### Crystals of four elements: band gap, volume per atom, density and formation energy

The band gap, volume per atom, density and formation energy given here for 14 crystals of four elements came from PBEsol calculations run in VASP 6.6.1.

| crystal | band gap (eV) | volume per atom (Å³) | density (g/cm³) | formation energy (eV/atom) |
|---|---|---|---|---|
| TiSi2GeO8 (P3) | 4.3 | 17.9 | 2.357 | -2.60 |
| TiTaAlRu (P4mm) | 0.0 | 15.6 | 9.479 | -0.32 |
| CsYBr2Cl2 (R3m) | 4.0 | 33.1 | 3.781 | -2.07 |
| SrHf2PbO6 (Amm2) | 3.4 | 13.7 | 9.066 | -3.08 |
| KNbNCl (P-6m2) | 0.0 | 16.3 | 4.630 | -0.60 |
| Ga5SbAs3P (R3m) | 0.0 | 23.3 | 5.178 | -0.26 |
| Zr4Zn3SnO12 (Im-3) | 3.4 | 12.0 | 6.020 | -2.58 |
| NbRuBr2N2 (P-6m2) | 0.0 | 17.1 | 6.192 | 0.02 |
| SiGeP2O (Cc) | 1.0 | 18.6 | 3.192 | -0.61 |
| TiGeN2O (Cc) | 2.6 | 15.4 | 3.546 | -1.25 |
| NiAuSnBi (P3m1) | 0.0 | 20.6 | 11.747 | -0.15 |
| TiTa2NbO8 (Pmm2) | 0.0 | 17.1 | 5.104 | -2.66 |
| Sr3HfSn2S9 (Cmmm) | 0.0 | 24.4 | 4.393 | -1.14 |
| Hf2TiVSi4 (Pm) | 0.0 | 15.3 | 7.699 | -0.72 |

Where the band gap was larger, the formation energy was mostly lower. Not every pair followed it. SiGeP2O had a larger band gap than TiTa2NbO8 (1.0 eV against 0.0 eV), but a formation energy of -0.61 eV/atom, which was higher than the -2.66 eV/atom of TiTa2NbO8. The mean formation energy was -2.13 eV/atom for the 6 crystals that contain oxygen and -0.65 eV/atom for the rest.